## Calculated density and band gap of crystals that contain bromine

The table below gives calculated values of the density and band gap for 15 crystals that contain bromine. All calculations used WC as implemented in Quantum ESPRESSO 7.5.

| crystal | density (g/cm³) | band gap (eV) |
|---|---|---|
| La2I3Br3 (P-6) | 5.512 | 2.658 |
| La2Br3Cl3 (P-6) | 4.636 | 3.641 |
| In4I2BrCl (Cm) | 5.372 | 0.869 |
| NaAgBrCl (R3m) | 4.467 | 2.080 |
| CsBr (rock salt) | 3.763 | 4.423 |
| La2Br3F3 (P-6) | 5.576 | 3.644 |
| Li2BrCl (R-3m) | 2.961 | 4.987 |
| AgBr (rock salt) | 6.813 | 0.465 |
| NaAgBrF (R3m) | 4.991 | 1.135 |
| BaSrBrN (R3m) | 5.089 | 1.486 |
| NaAgIBr (R3m) | 5.137 | 1.804 |
| LiBr (rock salt) | 3.624 | 4.940 |
| KBr (rock salt) | 2.779 | 4.366 |
| RbBr (rock salt) | 3.392 | 4.285 |
| NaBr (rock salt) | 3.243 | 4.046 |

AgBr shows the highest density in the set, 6.813 g/cm³, and KBr the lowest, 2.779 g/cm³. Across the table, band gap and density broadly move in opposite directions. Exceptions do occur. La2Br3F3 has a larger band gap than NaAgBrF (3.644 eV against 1.135 eV), yet its density is higher (5.576 g/cm³ against 4.991 g/cm³). Nor does the tendency hold for La2I3Br3 and BaSrBrN. Here the band gap of La2I3Br3, 2.658 eV, is larger than the 1.486 eV of BaSrBrN, but the corresponding density values are 5.512 g/cm³ and 5.089 g/cm³, so the density of La2I3Br3 is higher. Separating the 4 crystals that contain silver from the rest gives mean densities of 5.352 g/cm³ and 4.177 g/cm³, respectively.

Calculations with WC usually underestimate band gaps relative to measurement.